Here we consider 18 crystals of space group C2 that contain oxygen and report their band gaps, which were calculated at the GLLB-SC level with GPAW 26.7.0. Before these calculations, the crystal structures had been relaxed with PBE. The mean atomic mass simply reflects the formula of each crystal and is not a calculated result.

```
crystal	band gap (eV)	mean atomic mass (u)
Sb2AsPO10	4.381	36
Ca2WMoO8	5.323	41
Si2SnCO8	5.614	26
Ti3GeO8	5.888	29
TiSiO4	5.940	23
Si2SnO6	6.232	30
NaLiTaNbO6	6.380	40
YInSi2O7	6.441	34
SiGe3O8	6.572	31
TiSi2O6	6.665	22
Al3As2PO12	7.274	25
Si2GeO6	7.855	25
ScAlSi2O7	8.151	22
Hf2GeO6	8.184	58
ZrSiO4	8.745	31
Hf3GeO8	8.783	61
ZrSi2O6	8.904	27
HfSi2O6	9.110	37
```

Within this table, the band gap and the mean atomic mass show no clear relation to each other. A similar band gap does not guarantee a similar mean atomic mass. For ScAlSi2O7 and Hf2GeO6, the band gaps are 8.151 eV and 8.184 eV, while the mean atomic masses are 22 u and 58 u. At one end of the range stands HfSi2O6, with a band gap of 9.110 eV, and at the other Sb2AsPO10, with 4.381 eV.